Here are 6 crystals of space group P31c. The columns show minimum direct gaps. These are calculated values. The method is r2SCAN, and the program is GPAW. The mean atomic mass is known from the formula alone. The calculations do not produce it.

| crystal | mean atomic mass (u) | minimum direct gap (eV) |
|---|---|---|
| Si3N4 | 20.0 | 5.44 |
| KAlSiO4 | 22.6 | 5.25 |
| Si3Ge3N8 | 29.6 | 4.27 |
| KAlSnO4 | 35.5 | 3.37 |
| Ge3N4 | 39.1 | 2.83 |
| Sn3N4 | 58.9 | 0.75 |

The order by minimum direct gap is the order by mean atomic mass turned around, with no exception.